Films that contain tungsten compared by mean nearest-neighbour distance and surface energy

For 9 films that contain tungsten, the mean nearest-neighbour distance and surface energy shown below come from calculations with MACE-MPA-0, run in MACE 0.3.16.

```
crystal	crystal structure	film	mean nearest-neighbour distance (Å)	surface energy (J/m²)
NbW(100)	Cmmm	8.0 Å	2.723	2.99
WMo(001)	Imma	13.3 Å	2.712	3.06
NbW2(010)	Fmmm	4.5 Å	2.660	2.76
W4Mo(0001)	R-3m	9.1 Å	2.645	3.92
TiW2(11-20)	CdI2 type	4.4 Å	2.629	2.61
WSi2(001)	I4/mmm	11.7 Å	2.564	2.24
NiPtW(100)	Imm2	5.4 Å	2.562	2.54
CoW(11-20)	WC type	4.0 Å	2.460	2.65
WMoN(110)	Imma	7.4 Å	2.051	2.35
```

W4Mo(0001) tops the list for surface energy with 3.92 J/m², while WSi2(001) comes last with 2.24 J/m². By and large, the larger the mean nearest-neighbour distance, the higher the surface energy.

The tendency has exceptions, among them NbW(100) and W4Mo(0001). Although the mean nearest-neighbour distance of NbW(100) is larger, at 2.723 Å against 2.645 Å, its surface energy is lower: 2.99 J/m² against 3.92 J/m². Likewise, the mean nearest-neighbour distance of WSi2(001) is larger than that of CoW(11-20), 2.564 Å compared with 2.460 Å, and still its surface energy is lower: 2.24 J/m² for WSi2(001), 2.65 J/m² for CoW(11-20). On average, the surface energy comes to 3.11 J/m² for the 3 crystals that contain molybdenum, and to 2.63 J/m² for the rest. Take NbW2(010) and W4Mo(0001). Their mean nearest-neighbour distances almost coincide at 2.660 Å and 2.645 Å, but their surface energies, 2.76 J/m² and 3.92 J/m², are clearly apart.